For 15 crystals of four elements, the minimum direct gaps were calculated with HSE06+D3(BJ) in VASP, and the results are collected below. The geometries were taken from an earlier relaxation with r2SCAN, a method different from the one used here. The mean atomic mass needs no calculation of the crystal, since it follows from the formula alone.

| crystal | minimum direct gap (eV) | mean atomic mass (u) |
|---|---|---|
| Na4SeSO8 (F222) | 6.0 | 23.64 |
| Mg5TeSeS3 (Imm2) | 2.9 | 42.43 |
| InGaZnO4 (R3m) | 3.0 | 44.85 |
| Al2GaAs2P (P3m1) | 2.3 | 50.75 |
| Al2InAs2P (P3m1) | 2.3 | 58.27 |
| Ga2InAsP2 (Cm) | 1.7 | 65.19 |
| AlGa2SbAs2 (Pm) | 1.0 | 73.01 |
| Al2InSbAs2 (P3m1) | 0.4 | 73.40 |
| Zn3Cd5Se4S4 (Cm) | 1.8 | 75.14 |
| Cd5TeSeS3 (Imm2) | 1.4 | 86.48 |
| AlIn2SbAs2 (Imm2) | 0.7 | 88.04 |
| Cd4TeSeS2 (P3m1) | 0.8 | 90.04 |
| In3SbAsP (Pm) | 0.2 | 95.35 |
| Ga2InSb2As (Cm) | 0.3 | 95.45 |
| Cd4Hg2Se5S (P3m1) | 0.8 | 106.48 |

On the whole, the mean atomic mass is lower where the minimum direct gap is larger, although the rule is not strict. Not every pair fits, however. Compared with Al2InSbAs2, Cd4TeSeS2 has the larger minimum direct gap, 0.8 eV against 0.4 eV, and still its mean atomic mass of 90.04 u is higher than the 73.40 u of Al2InSbAs2. At 6.0 eV, the minimum direct gap of Na4SeSO8 is the largest in the table. At the other end stands In3SbAsP, whose minimum direct gap of 0.2 eV is the smallest. The 5 crystals that contain antimony have a mean minimum direct gap of 0.5 eV, against 2.3 eV for the others.